Log entry: density, lattice parameter a and density of states near the Fermi level of crystals with the cubic Laves structure

For 7 crystals with the cubic Laves structure I ran TPSS calculations in VASP to get the density, lattice parameter a and density of states near the Fermi level. The values are in the table. Mean atomic masses follow from the formulas alone.

| crystal | density (g/cm³) | a (Å) | mean atomic mass (u) | DOS within 0.2 eV of the Fermi level (states/eV per atom) |
|---|---|---|---|---|
| ZrV2 | 6.6 | 7.2904 | 64 | 1.95 |
| Au2Bi | 15.6 | 8.0101 | 201 | 0.23 |
| CaGa2 | 4.9 | 7.8903 | 60 | 0.47 |
| TiV2 | 5.7 | 7.0498 | 50 | 2.64 |
| CaPt2 | 12.7 | 7.6717 | 143 | 0.71 |
| HfV2 | 9.8 | 7.2463 | 93 | 2.21 |
| CaAl2 | 2.5 | 7.9781 | 31 | 0.46 |

Here the lattice parameter a runs against the density of states near the Fermi level throughout: the two orders are mirror images. I split the table: the 3 crystals that contain vanadium average 7.1955 Å in lattice parameter a, the remaining ones 7.8876 Å.